Calculated band gap, volume per atom and Young's modulus of crystals that contain bromine

For 12 crystals that contain bromine, the band gap, volume per atom and Young's modulus were calculated with PBE+D3(BJ) using Quantum ESPRESSO, and the results are gathered in the following table.

| crystal | structure | band gap (eV) | volume per atom (Å³) | Young's modulus (GPa) |
|---|---|---|---|---|
| MgBr2 | CdI2 type | 4.37 | 26.372 | 29.0 |
| Ca2H2BrCl | P4mm | 3.98 | 17.503 | 59.9 |
| Mg2IBr3 | P3m1 | 3.03 | 28.187 | 28.2 |
| Pb2I3Br | P3m1 | 2.21 | 40.186 | 17.2 |
| BiBrO | P4/nmm | 2.17 | 20.897 | 62.1 |
| CdSnBr6 | R3 | 1.75 | 31.213 | 17.7 |
| Sn2I3Br | P3m1 | 1.69 | 38.525 | 18.3 |
| Au2BrCl | I-4m2 | 1.59 | 26.207 | 8.1 |
| GaSBr | Pmmn | 1.45 | 22.931 | 48.3 |
| CdGeBr6 | R3 | 1.27 | 29.459 | 19.0 |
| Al2Se2BrCl | Pmm2 | 1.22 | 22.600 | 56.2 |
| RbCdBr3 | cubic perovskite | 0.78 | 33.347 | 32.3 |

Within this set, BiBrO has the highest Young's modulus, at 62.1 GPa, whereas Au2BrCl has the lowest Young's modulus, at 8.1 GPa. In most cases, a crystal whose Young's modulus is higher than that of another has the smaller volume per atom of the two, though some pairs depart from this pattern. The comparison between RbCdBr3 and Au2BrCl does not fit this picture. The Young's modulus of RbCdBr3 is 32.3 GPa, higher than the 8.1 GPa of Au2BrCl, but the volume per atom of RbCdBr3 is larger, at 33.347 Å³ compared with 26.207 Å³.